The following table holds the outward shift of the neighbours, defect formation energy and maximum shift of a host atom of 11 silicon vacancies. Each value was obtained from a PET-OMAD-S calculation in UPET.

| crystal | crystal structure | defect | mean outward shift of neighbours (Å) | defect formation energy (eV) | max. shift of a host atom (Å) |
|---|---|---|---|---|---|
| SiGe5Sn2 | R3m | Si vacancy, cell of 31 atoms | −0.337 | 1.3 | 0.469 |
| ZrTaSi2 | R-3m | Si vacancy, cell of 27 atoms | 0.012 | 2.2 | 0.136 |
| TaNbMoSi6 | P2 | Si vacancy (next to 1 Mo, 1 Nb, 9 Si and 3 Ta), cell of 35 atoms | −0.031 | 1.9 | 0.124 |
| TaPt4MoSi6 | Pm | Si vacancy (site 1 of 6), cell of 23 atoms | −0.038 | 2.7 | 0.139 |
| TaSi5C6 | P3m1 | Si vacancy (site 2 of 5), cell of 47 atoms | 0.195 | 6.1 | 0.211 |
| W3MoSi6Ge2 | Pm | Si vacancy (next to 4 Ge, 1 Mo, 1 Si and 4 W), cell of 23 atoms | −0.023 | 1.9 | 0.196 |
| SiC | R3m | Si vacancy (site 3 of 5), cell of 39 atoms | 0.175 | 7.1 | 0.227 |
| PtSi | Pnma | Si vacancy, cell of 31 atoms | 0.000 | 1.2 | 0.149 |
| SiPb2Se4 | P2_1/c | Si vacancy, cell of 27 atoms | 0.148 | 2.9 | 2.864 |
| Si3Ge4Sn | P-43m | Si vacancy, cell of 31 atoms | −0.316 | 1.7 | 0.487 |
| CaSi2 | CdI2 type | Si vacancy, cell of 26 atoms | −0.479 | 0.0 | 0.496 |

Among these crystals, the Si vacancy in TaSi5C6 reaches the largest outward shift of the neighbours. The crystal with the smallest outward shift of the neighbours is the Si vacancy in CaSi2. As a rule, a higher defect formation energy goes with a larger outward shift of the neighbours, though the rule need not hold for every pair. The tendency does not hold for the Si vacancy in TaPt4MoSi6 and the Si vacancy in PtSi. Although the defect formation energy is higher for the Si vacancy in TaPt4MoSi6, at 2.7 eV compared with 1.2 eV, its outward shift of the neighbours of −0.038 Å is smaller than the 0.000 Å of the Si vacancy in PtSi. Averaged over the 3 crystals that contain germanium, the outward shift of the neighbours is −0.225 Å. For the remaining crystals the mean is −0.002 Å.

The defects are taken as neutral. Any atom added or removed is exchanged with its pure element.